Calculations with PBEsol, run in VASP, provide the volume per atom and shear modulus of the 8 crystals of four elements below.

\begin{tabular}{lrrr}
\hline
crystal & structure & volume per atom (Å³) & shear modulus (GPa) \\
\hline
Ag6AsPSe8 & Pm & 23.7 & 10.67 \\
Na2TlAgO2 & I4mm & 17.3 & 10.26 \\
AlGaIn2As4 & P-42m & 25.4 & 32.57 \\
MgHgTeSe & P3m1 & 30.9 & 12.03 \\
YSc2InN4 & Pmm2 & 12.3 & 124.37 \\
Hf4Ni4Ge3Sn & P-43m & 16.7 & 88.56 \\
SiGe2SnO8 & P2 & 9.5 & 121.09 \\
Mg3ZnSe3S & P4/mmm & 19.1 & 45.83 \\
\hline
\end{tabular}

At 30.9 Å³, the volume per atom of MgHgTeSe is the largest in the table. The smallest volume per atom belongs to SiGe2SnO8, with 9.5 Å³. As a rule, the shear modulus is lower where the volume per atom is larger, with some exceptions. Against the trend, the shear modulus of AlGaIn2As4 is higher than that of Na2TlAgO2, 32.57 GPa against 10.26 GPa, although its volume per atom is larger, 25.4 Å³ against 17.3 Å³. The mean volume per atom is 24.6 Å³ for the 3 crystals that contain selenium and 16.2 Å³ for all other entries.